This table collects calculated volume per atom, elastic constant C44 and transverse speed of sound for 10 crystals that contain gadolinium, obtained with SevenNet-l3i5 in SevenNet.

| crystal | volume per atom (Å³) | C44 (GPa) | transverse speed of sound (km/s) |
|---|---|---|---|
| KGdRu2O6 (P4/mmm) | 12.4 | 51.7 | 2.99 |
| LaGd2YO6 (P3m1) | 14.9 | 63.3 | 2.18 |
| Gd2O3 (P-4m2) | 16.6 | 22.6 | 2.40 |
| Gd8SeS3O8 (P-3m1) | 17.6 | 57.5 | 2.64 |
| Gd8Se3SO8 (P-3m1) | 18.1 | 55.9 | 2.55 |
| GdP (rock salt) | 23.5 | 33.6 | 2.58 |
| GdAs (rock salt) | 25.6 | 24.5 | 2.19 |
| GdAgPb (P6_3/mmc) | 25.7 | 23.3 | 1.49 |
| GdYTe2 (P-6m2) | 30.2 | 35.0 | 1.89 |
| GdBi (rock salt) | 32.9 | 9.4 | 1.46 |

As a tendency, the transverse speed of sound decreases as the volume per atom increases, so crystals with a larger volume per atom mostly show a lower transverse speed of sound. GdP and LaGd2YO6 break the pattern. The volume per atom is 23.5 Å³ for GdP and 14.9 Å³ for LaGd2YO6, yet the transverse speed of sound of GdP, 2.58 km/s, is higher than the 2.18 km/s of LaGd2YO6. With a volume per atom of 25.6 Å³, GdAs is very close to GdAgPb (25.7 Å³), but its transverse speed of sound of 2.19 km/s differs clearly from the 1.49 km/s of GdAgPb. The volume per atom of GdBi, 32.9 Å³, is the largest value in the table, and that of KGdRu2O6, 12.4 Å³, is the smallest. Taking the 5 crystals that contain oxygen separately, their mean volume per atom is 15.9 Å³, compared with 27.6 Å³ for the remaining crystals.